Point defects in crystals that contain tin: distance to the site's neighbours, substitution energy and change in volume per atom

The table below lists distance to the site's neighbours, substitution energy and change in volume per atom for 6 point defects in crystals that contain tin. These are calculated values, obtained with r2SCAN+rVV10 using the unnamed plane-wave code.

| crystal | crystal structure | defect | mean distance to neighbours (Å) | substitution energy (eV) | change in volume (%) |
|---|---|---|---|---|---|
| Cd2SnO4 | Pbam | Al-doped, cell of 28 atoms | 1.95 | -1.0 | -2.76 |
| MnSnO3 | R-3 | Cr-doped, cell of 40 atoms | 2.00 | -0.9 | -2.37 |
| Cu2ZnSnS4 | I-42m | Mo-doped, cell of 40 atoms | 2.30 | 2.4 | 1.01 |
| TiSnSe2S2 | P3m1 | Ta-doped, cell of 24 atoms | 2.54 | 1.1 | -0.22 |
| Ge2SnSb2Te6 | R3m | Bi-doped, cell of 33 atoms | 3.04 | 0.1 | 1.61 |
| Sn2Sb2Te4S | P-3m1 | Br-doped, cell of 36 atoms | 3.21 | -0.2 | 0.78 |

The substitution energy and the change in volume per atom broadly move together here. A higher substitution energy usually means a larger change in volume per atom, though not in every case. Mo-doped Cu2ZnSnS4 and Bi-doped Ge2SnSb2Te6 are a case where the trend breaks. Although Mo-doped Cu2ZnSnS4 has the higher substitution energy, at 2.4 eV versus 0.1 eV, its change in volume per atom is smaller, at 1.01 % versus 1.61 %.

The defect energies are for neutral defects, with atoms exchanged with the pure elements.